**Calculated band gaps for crystals that contain tellurium**

HSE03 calculations in the unnamed code supply the band gaps for the 7 crystals that contain tellurium of this table. All structures come from an earlier relaxation with LDA. No calculation is needed for the mean atomic mass, which the formula fixes.

| crystal | band gap (eV) | mean atomic mass (u) |
|---|---|---|
| PtTe2 (Fd-3m) | 0.00 | 150 |
| SnTe2 (Fd-3m) | 0.00 | 125 |
| Pb3TeS2 (I4/mmm) | 0.28 | 136 |
| MgCd2Hg2Te3S2 (Cm) | 0.78 | 110 |
| Mg2CdHg2Te3S2 (Cm) | 1.16 | 101 |
| Mg3Hg2Te3S2 (Cm) | 1.35 | 92 |
| ZnCd3Te4 (P-43m) | 1.72 | 114 |

Where the band gap is larger, the mean atomic mass is usually lower. Compared with Mg2CdHg2Te3S2, ZnCd3Te4 has the larger band gap (1.72 eV against 1.16 eV) and still the higher mean atomic mass (114 u against 101 u). The 3 crystals that contain cadmium have a mean band gap of 1.22 eV. The others average 0.41 eV.